**Tin-doped crystals: distance to the site's neighbours and substitution energy**

This table covers 9 tin-doped crystals. It shows distance to the site's neighbours and substitution energy. Each value is an r2SCAN+D3(BJ) result from VASP 6.6.1.

| crystal | crystal structure | defect | mean distance to neighbours (Å) | substitution energy (eV) |
|---|---|---|---|---|
| HfTe2 | CdI2 type | Sn-doped, cell of 27 atoms | 2.97 | 2.714 |
| ZrCl3 | P6_3/mcm | Sn-doped, cell of 24 atoms | 2.85 | 2.678 |
| SbBr3 | R-3 | Sn-doped, cell of 32 atoms | 2.81 | 0.017 |
| ZrTiTeSe3 | Pm | Sn-doped, cell of 24 atoms | 2.76 | 2.904 |
| ScAlSe3 | P3m1 | Sn-doped, cell of 35 atoms | 2.70 | 2.237 |
| Ga3InSe4 | P3m1 | Sn-doped, cell of 32 atoms | 2.68 | 1.589 |
| GaSe | P-6m2 | Sn-doped, cell of 32 atoms | 2.67 | 1.867 |
| PtSe2 | CdI2 type | Sn-doped, cell of 27 atoms | 2.67 | 0.035 |
| HfTiS4 | P-3m1 | Sn-doped, cell of 24 atoms | 2.55 | 3.356 |

In this table, distance to the site's neighbours and substitution energy show no clear relation. Of all the crystals here, Sn-doped HfTiS4 has the highest substitution energy. Its value is 3.356 eV. The lowest substitution energy is that of Sn-doped SbBr3, 0.017 eV.